The work function, band gap and surface energy below are computed values. We got them with PBEsol in VASP 6.6.1, for 17 films with (100) faces that contain gallium.

```json
[
  {"crystal": "KGa2In2(100)", "crystal structure": "I4/mmm", "film": "9.2 Å", "work function (eV)": 3.582, "band gap (eV)": 0.00, "surface energy (J/m²)": 0.543},
  {"crystal": "Zr3Ga2(100)", "crystal structure": "P4/mbm", "film": "10.9 Å", "work function (eV)": 3.751, "band gap (eV)": 0.00, "surface energy (J/m²)": 2.201},
  {"crystal": "Ti2GaSeS2(100)", "crystal structure": "C2", "film": "10.6 Å", "work function (eV)": 3.909, "band gap (eV)": 0.00, "surface energy (J/m²)": 0.493},
  {"crystal": "ZrGa3(100)", "crystal structure": "I4/mmm", "film": "5.8 Å", "work function (eV)": 4.156, "band gap (eV)": 0.00, "surface energy (J/m²)": 1.679},
  {"crystal": "MnGaFeBi(100)", "crystal structure": "Pmn2_1", "film": "6.2 Å", "work function (eV)": 4.293, "band gap (eV)": 0.00, "surface energy (J/m²)": 1.154},
  {"crystal": "Ga3Ir(100)", "crystal structure": "P4_2/mnm", "film": "6.5 Å", "work function (eV)": 4.313, "band gap (eV)": 0.00, "surface energy (J/m²)": 1.633},
  {"crystal": "GaFe2N(100)", "crystal structure": "P2_1", "film": "8.1 Å", "work function (eV)": 4.348, "band gap (eV)": 0.00, "surface energy (J/m²)": 1.151},
  {"crystal": "ZnGa4Ni(100)", "crystal structure": "C2/m", "film": "6.7 Å", "work function (eV)": 4.352, "band gap (eV)": 0.00, "surface energy (J/m²)": 0.942},
  {"crystal": "Ta3Ga2(100)", "crystal structure": "P4/mbm", "film": "6.8 Å", "work function (eV)": 4.396, "band gap (eV)": 0.00, "surface energy (J/m²)": 2.933},
  {"crystal": "Ga3Bi2P(100)", "crystal structure": "Imm2", "film": "6.4 Å", "work function (eV)": 4.555, "band gap (eV)": 0.00, "surface energy (J/m²)": 0.483},
  {"crystal": "GaNiIrBi(100)", "crystal structure": "Pmn2_1", "film": "5.9 Å", "work function (eV)": 4.568, "band gap (eV)": 0.00, "surface energy (J/m²)": 1.216},
  {"crystal": "GaRu2P(100)", "crystal structure": "P2_1", "film": "14.1 Å", "work function (eV)": 4.678, "band gap (eV)": 0.00, "surface energy (J/m²)": 2.276},
  {"crystal": "GaNi2Sb(100)", "crystal structure": "Pmn2_1", "film": "5.4 Å", "work function (eV)": 4.734, "band gap (eV)": 0.00, "surface energy (J/m²)": 1.403},
  {"crystal": "Ga3SbAs2(100)", "crystal structure": "I-4m2", "film": "6.2 Å", "work function (eV)": 4.750, "band gap (eV)": 0.00, "surface energy (J/m²)": 0.658},
  {"crystal": "AlGa2As2N(100)", "crystal structure": "I-4m2", "film": "7.5 Å", "work function (eV)": 4.756, "band gap (eV)": 0.00, "surface energy (J/m²)": 0.621},
  {"crystal": "AlGaNi4Re2(100)", "crystal structure": "C2/m", "film": "10.6 Å", "work function (eV)": 4.841, "band gap (eV)": 0.00, "surface energy (J/m²)": 2.506},
  {"crystal": "Ga3In2As5(100)", "crystal structure": "C2", "film": "4.6 Å", "work function (eV)": 4.868, "band gap (eV)": 0.00, "surface energy (J/m²)": 0.914}
]
```

The surface energy runs from 0.483 J/m² for Ga3Bi2P(100) up to 2.933 J/m² for Ta3Ga2(100). Compare the work function with the surface energy. There's no clear pattern in this table. There are 3 crystals here that contain arsenic. On average their surface energy is 0.731 J/m², against 1.472 J/m² for the remaining ones.